The table lists the calculated mean nearest-neighbour distance, Debye temperature, maximum zone-centre phonon frequency without LO shift and Poisson's ratio of 15 crystals that contain lanthanum, obtained with MACE-MPA-0 in MACE.

<table>
<tr><th>crystal</th><th>structure</th><th>mean nearest-neighbour distance (Å)</th><th>elastic Debye temperature (K)</th><th>max. phonon at Γ, no LO shift (cm⁻¹)</th><th>Poisson's ratio</th></tr>
<tr><td>La2TiCuO6</td><td>Fm-3m</td><td>2.11</td><td>403.86</td><td>749.66</td><td>0.37</td></tr>
<tr><td>LaGdSeO2</td><td>P3m1</td><td>2.49</td><td>330.59</td><td>380.46</td><td>0.29</td></tr>
<tr><td>La5ScO9</td><td>R3</td><td>2.27</td><td>291.80</td><td>579.24</td><td>0.34</td></tr>
<tr><td>La2AlFeO6</td><td>C2/m</td><td>2.03</td><td>479.60</td><td>586.66</td><td>0.31</td></tr>
<tr><td>Rb2LaLuS4</td><td>C2/m</td><td>2.90</td><td>250.21</td><td>253.85</td><td>0.24</td></tr>
<tr><td>LaAuSe2</td><td>Pnnm</td><td>2.61</td><td>149.11</td><td>214.95</td><td>0.35</td></tr>
<tr><td>LaBi3O8</td><td>Cm</td><td>2.16</td><td>282.98</td><td>604.75</td><td>0.30</td></tr>
<tr><td>LaAl7Au3</td><td>R-3c</td><td>2.67</td><td>335.58</td><td>326.84</td><td>0.29</td></tr>
<tr><td>LaAl3O6</td><td>R3</td><td>1.95</td><td>660.27</td><td>740.79</td><td>0.28</td></tr>
<tr><td>LaAlO3</td><td>R-3c</td><td>2.04</td><td>599.92</td><td>715.74</td><td>0.27</td></tr>
<tr><td>La2MgHfO6</td><td>R3</td><td>2.14</td><td>416.24</td><td>678.64</td><td>0.24</td></tr>
<tr><td>LaYRu4P4</td><td>C2/m</td><td>2.51</td><td>398.37</td><td>331.29</td><td>0.27</td></tr>
<tr><td>K2La2Si3O10</td><td>I4/mmm</td><td>1.96</td><td>558.98</td><td>990.76</td><td>0.24</td></tr>
<tr><td>LaIn2BO6</td><td>R32</td><td>1.85</td><td>247.12</td><td>982.28</td><td>0.41</td></tr>
<tr><td>La2CdSiO6</td><td>R-3</td><td>1.98</td><td>346.96</td><td>663.59</td><td>0.37</td></tr>
</table>

- LaAuSe2 has the lowest maximum zone-centre phonon frequency without LO shift (214.95 cm⁻¹), and K2La2Si3O10 the highest (990.76 cm⁻¹).
- The mean nearest-neighbour distance broadly runs against the maximum zone-centre phonon frequency without LO shift: crystals whose maximum zone-centre phonon frequency without LO shift is higher mostly have a smaller mean nearest-neighbour distance.
- Although the maximum zone-centre phonon frequency without LO shift of La2TiCuO6 is higher than that of La2CdSiO6 (749.66 cm⁻¹ against 663.59 cm⁻¹), its mean nearest-neighbour distance is larger (2.11 Å against 1.98 Å).
- The mean maximum zone-centre phonon frequency without LO shift is 697.51 cm⁻¹ for the 11 crystals that contain oxygen and 281.73 cm⁻¹ for the remainder.